Here we look at 6 crystals of space group I-42m. Their band gap, density and lattice parameter a, as listed below, are results of calculations with r2SCAN, performed in the unnamed plane-wave code. We should point out that the mean atomic mass is simply obtained from the formula and was not calculated.

| crystal | band gap (eV) | density (g/cm³) | a (Å) | mean atomic mass (u) |
|---|---|---|---|---|
| Hf3SnO8 | 4.45 | 9.651 | 5.066 | 65.2 |
| HfSn3O8 | 2.51 | 8.071 | 5.041 | 55.2 |
| ZrSn3O8 | 2.56 | 6.959 | 5.048 | 47.9 |
| Zr3SnO8 | 4.46 | 6.317 | 5.094 | 43.4 |
| ZnAg2SnS4 | 0.67 | 4.783 | 5.482 | 66.0 |
| Cu2ZnSnS4 | 0.33 | 4.604 | 5.404 | 54.9 |

The table suggests an inverse connection between lattice parameter a and density. Crystals with a larger lattice parameter a usually show a lower density. The trend does not hold for Hf3SnO8 and HfSn3O8. Although the lattice parameter a of Hf3SnO8 is larger (5.066 Å compared with 5.041 Å), its density of 9.651 g/cm³ is higher than the 8.071 g/cm³ of HfSn3O8. Among these crystals, the lattice parameter a is largest for ZnAg2SnS4 and smallest for HfSn3O8, with values of 5.482 Å and 5.041 Å respectively.